Results for films that contain molybdenum: work function, surface energy and density of states near the Fermi level

Listed are 12 films that contain molybdenum with their work function, surface energy and density of states near the Fermi level, each calculated with PBE in SIESTA 5.4.2.

```
crystal         crystal structure   film  work function (eV)  surface energy (J/m²)  DOS within 0.2 eV of the Fermi level (states/eV per atom)
CsFeMoP2(100)               I-4m2  7.9 Å                3.08                    1.0                                                      0.580
Ta3Mo3N4(110)                P4mm  6.5 Å                3.27                    2.2                                                      0.586
W5Mo2(100)                   Fmmm  4.8 Å                3.53                    4.0                                                      0.987
TaMoCN(11-20)                P3m1  4.4 Å                3.88                    2.8                                                      0.407
AlWMo2N4(010)                  Cm  7.7 Å                3.92                    1.3                                                      0.433
IrMo(110)                    Pmma  5.9 Å                4.05                    3.4                                                      1.032
Mo3B2(100)                 P4/mbm  9.0 Å                4.08                    3.2                                                      0.474
NbWMo(001)                   Cmcm  6.8 Å                4.24                    3.0                                                      1.138
W2MoSi6(010)                 Immm  7.9 Å                4.41                    2.5                                                      0.524
WMoSi2Ge2(100)               C2/m  4.0 Å                4.41                    1.7                                                      1.034
CoMoSi(110)          half-Heusler  5.9 Å                4.45                    2.1                                                      0.619
Rh3Mo(0001)              P6_3/mmc  6.6 Å                4.88                    2.5                                                      1.512
```

No crystal in the table exceeds the surface energy of W5Mo2(100) (4.0 J/m²), and none falls below that of CsFeMoP2(100) (1.0 J/m²). The values of surface energy and density of states near the Fermi level in the table appear unrelated.